Below are the effective hole mass and band gap of 6 crystals that contain aluminium. Every value was computed with PBEsol using VASP. Before these calculations, all structures had been relaxed using LDA.

| crystal | hole mass (mₑ) | band gap (eV) |
|---|---|---|
| Al2O3 (C2/m) | 3.8 | 4.696 |
| Al2SbAs (R3m) | 0.2 | 0.564 |
| AlGaAg2Te4 (I-4) | 0.2 | 0.770 |
| Al4AsP3 (Amm2) | 0.3 | 1.153 |
| Al2InBAs4 (Pm) | 0.2 | 0.507 |
| Al2AsP (R3m) | 0.3 | 1.216 |

There is a general tendency here: where the effective hole mass is larger, the band gap is usually larger as well. The band gap is largest for Al2O3 and smallest for Al2InBAs4, at 4.696 eV and 0.507 eV respectively. Calculations with PBEsol generally underestimate band gaps compared with measurement.